Calculations with MACE-MPA-0+D3(BJ), performed in MACE 0.3.16, provide the formation energy and density of the 14 crystals that contain oxygen shown below.

```
crystal,structure,formation energy (eV/atom),density (g/cm³)
TiSi3O8,R3m,-2.945,1.9
ScHO2,P6_3/mmc,-2.788,3.2
GeSnO4,I-4,-1.667,3.7
YScAl2O6,I-42m,-3.431,4.8
Y2TiSnO6,R32,-2.860,5.0
ZrHfSi2O8,I-4,-3.335,6.3
Sr2ZrPbO6,Fm-3m,-2.654,6.3
ZrHfTi2O8,P1,-3.411,6.4
Ba2ZrHfO6,P4/mmm,-3.544,7.1
Zr3Hf3Ti2O16,C2,-3.557,7.2
Zr2TiSnPb4O12,I4mm,-2.344,8.1
HfCdO3,R32,-2.695,8.5
Gd2O3,P-3m1,-3.690,8.5
PbO,Pbcm,-1.271,9.6
```

Within this set, the formation energy does not follow the density in any recognizable way. At −1.271 eV/atom, PbO has the highest formation energy in the table, and Gd2O3, at −3.690 eV/atom, has the lowest. Separating the 3 crystals that contain lead from the rest gives mean formation energy values of −2.090 eV/atom and −3.084 eV/atom respectively.